## Band gap and mean nearest-neighbour distance in a set of crystals that contain strontium

The values in the following table are band gap and mean nearest-neighbour distance for 9 crystals that contain strontium, all computed with PBEsol+U in SIESTA.

```
crystal            structure  band gap (eV)  mean nearest-neighbour distance (Å)
Sr2LuFeO6              Fm-3m           0.62                               2.0720
SrTiAl2O6              I-42m           1.63                               1.9650
Sr2NiMoO6               I4/m           1.94                               2.0642
SrCu2O2             I4_1/amd           2.02                               1.9684
SrTiO3      cubic perovskite           2.23                               2.1252
BaSrHfTiO6             F-43m           2.63                               2.1606
SrHfTiPbO6             F-43m           2.77                               2.1476
Sr2ZrTiO6             P4/mcc           2.88                               2.1177
Ba2SrHf3O9              Cmmm           3.52                               2.2329
```

The largest band gap in the table belongs to Ba2SrHf3O9 (3.52 eV), the smallest to Sr2LuFeO6 (0.62 eV). Crystals with a larger band gap tend to have a larger mean nearest-neighbour distance as well, though not in every case. SrCu2O2 and Sr2LuFeO6 go against this tendency. SrCu2O2 has the larger band gap (2.02 eV against 0.62 eV), yet its mean nearest-neighbour distance is smaller (1.9684 Å against 2.0720 Å). Averaged over the 3 crystals that contain hafnium, the band gap is 2.97 eV. For the rest it is 1.89 eV.